**Estimated Vickers hardness and formation energy in a set of crystals of four elements**

The estimated Vickers hardness and formation energy shown here for 11 crystals of four elements were obtained by calculation, with PET-OMat-S+D3(BJ) as the method and UPET as the program.

```
crystal,structure,estimated Vickers hardness (GPa),formation energy (eV/atom)
AlGa2BN4,P-42m,21,-0.8323
AlGa9In2N12,P31m,15,-0.5710
Al2BAsP2,I-4m2,8,-0.2283
Al2GaSbP2,I-4m2,6,-0.2904
Ga3SbAsP,Imm2,5,-0.2150
Al7Sb3As3P,P1,5,-0.2626
Al3B2SbAs4,Cm,5,0.0746
Ga5Sb3AsP,P1,5,-0.1709
GaIn4AsP4,Cm,5,-0.2102
In4BSb3As2,Cm,4,0.0731
Ga2In2Sb3As,Cm,4,-0.0874
```

As a rule, though not a strict one, the crystals with a higher estimated Vickers hardness are those with a lower formation energy. The tendency does not always hold. For Al3B2SbAs4 the estimated Vickers hardness is 5 GPa, for Ga2In2Sb3As it is 4 GPa. The formation energy of Al3B2SbAs4 is 0.0746 eV/atom, which is higher than the −0.0874 eV/atom of Ga2In2Sb3As. Averaged over the 8 crystals that contain arsenic, the formation energy comes to −0.1283 eV/atom. For the remaining crystals the mean is −0.5646 eV/atom.